**Calculated band gap, electron affinity and ionisation energy for sheets that contain sulfur**

Listed here are the band gap, electron affinity and ionisation energy of 14 sheets that contain sulfur. All values were obtained from HSE03 calculations run in VASP. The crystal structures had been relaxed beforehand with PBE+D3(BJ), a different method from the one used here.

| crystal | form | band gap (eV) | electron affinity (eV) | ionisation energy (eV) |
|---|---|---|---|---|
| GeSeS | 2 layers | 0.338 | 5.863 | 6.20 |
| TiS2 | single layer | 0.414 | 5.551 | 5.96 |
| GeSnSe2S2 | 3 layers | 0.682 | 5.450 | 6.13 |
| HfSeS | 4 layers | 1.113 | 5.002 | 6.11 |
| Bi2S3 | 2 layers | 1.146 | 5.237 | 6.38 |
| SnSeS | single layer | 1.438 | 5.115 | 6.56 |
| MoS2 | 2 layers | 1.639 | 4.108 | 5.75 |
| Sb2S3 | single layer | 1.776 | 4.672 | 6.45 |
| WS2 | 2 layers | 1.787 | 3.809 | 5.60 |
| GaInSeS | 2 layers | 1.855 | 4.359 | 6.21 |
| SnS2 | 4 layers | 2.047 | 5.051 | 7.10 |
| PtS2 | single layer | 2.535 | 4.434 | 6.97 |
| InS | single layer | 2.624 | 4.210 | 6.83 |
| GaS | single layer | 3.149 | 3.590 | 6.74 |

The largest band gap in the table is found for GaS (3.149 eV), and the smallest band gap for GeSeS (0.338 eV). Band gap and electron affinity run roughly against each other: the crystals with a larger band gap mostly have a smaller electron affinity. An exception is found for SnS2 and MoS2: SnS2 has the larger band gap of the two (2.047 eV against 1.639 eV), yet its electron affinity is larger (5.051 eV against 4.108 eV). The 5 crystals that contain selenium have a mean band gap of 1.085 eV. For the remaining crystals it is 1.902 eV.